Calculated density and bulk modulus for crystals of space group Cmm2 that contain oxygen

This table covers 6 crystals of space group Cmm2 that contain oxygen. It shows density and bulk modulus. Each value is a MACE-MPA-0+D3(BJ) result from MACE.

```json
[
  {"crystal": "Si2GeSnO8", "density (g/cm³)": 5.55, "bulk modulus (GPa)": 244},
  {"crystal": "SiGe2SnO8", "density (g/cm³)": 5.94, "bulk modulus (GPa)": 225},
  {"crystal": "SiGeSn2O8", "density (g/cm³)": 6.18, "bulk modulus (GPa)": 213},
  {"crystal": "HfGe2SnO8", "density (g/cm³)": 7.22, "bulk modulus (GPa)": 195},
  {"crystal": "ZrHfGe2O8", "density (g/cm³)": 6.76, "bulk modulus (GPa)": 193},
  {"crystal": "ZrHfSn2O8", "density (g/cm³)": 6.96, "bulk modulus (GPa)": 189}
]
```

There is a tendency here. Crystals with a higher density mostly show a lower bulk modulus. HfGe2SnO8 goes against this. Its density is higher than that of ZrHfGe2O8, 7.22 g/cm³ against 6.76 g/cm³. Yet its bulk modulus is higher: 195 GPa against 193 GPa. Of all the crystals here, HfGe2SnO8 has the highest density. Its value is 7.22 g/cm³. The lowest density is that of Si2GeSnO8, 5.55 g/cm³.